# Calculated elastic constant C12, shear modulus and density of crystals of space group P3m1

The table lists elastic constant C12, shear modulus and density for 16 crystals of space group P3m1. All values were calculated with MACE-MPA-0 in MACE.

\begin{tabular}{lrrr}
\hline
crystal & C12 (GPa) & shear modulus (GPa) & density (g/cm³) \\
\hline
CaHgSeO & 47 & 6 & 5.7 \\
Zr3Ta2CrC6 & 159 & 175 & 9.0 \\
Al6GaBAs8 & 62 & 32 & 3.9 \\
LiInSe2 & 29 & 12 & 4.3 \\
Ta3W3C4 & 217 & 110 & 15.5 \\
NbCo3Ru2 & 174 & 73 & 9.8 \\
Al3In3AsP5 & 60 & 34 & 3.8 \\
MgZnCd4O6 & 73 & 23 & 5.7 \\
Mg3Zn2CdSe6 & 36 & 18 & 4.1 \\
Co3Ru2Mo & 198 & 96 & 10.2 \\
Al2GaCo2 & 82 & 70 & 5.8 \\
Cu4SeS3 & 61 & 20 & 4.7 \\
NiPdPt & 154 & 70 & 14.0 \\
LaGd3S6 & 62 & 18 & 5.3 \\
Mg3CdO4 & 77 & 36 & 3.9 \\
Mg4Te2SeS & 36 & 15 & 3.2 \\
\hline
\end{tabular}

- A higher elastic constant C12 mostly goes with a higher shear modulus here.
- Against this trend, the shear modulus of LaGd3S6 (18 GPa) is lower than that of Al3In3AsP5 (34 GPa), even though the elastic constant C12 of LaGd3S6 (62 GPa) is higher than that of Al3In3AsP5 (60 GPa).
- Averaged over the 5 crystals that contain selenium, the shear modulus is 14 GPa. Over the remaining crystals it is 67 GPa.
- At 175 GPa, the shear modulus of Zr3Ta2CrC6 is the highest in the table. The lowest is that of CaHgSeO, at 6 GPa.

These calculations do not establish that every crystal listed can be made. Some of them exist only on paper.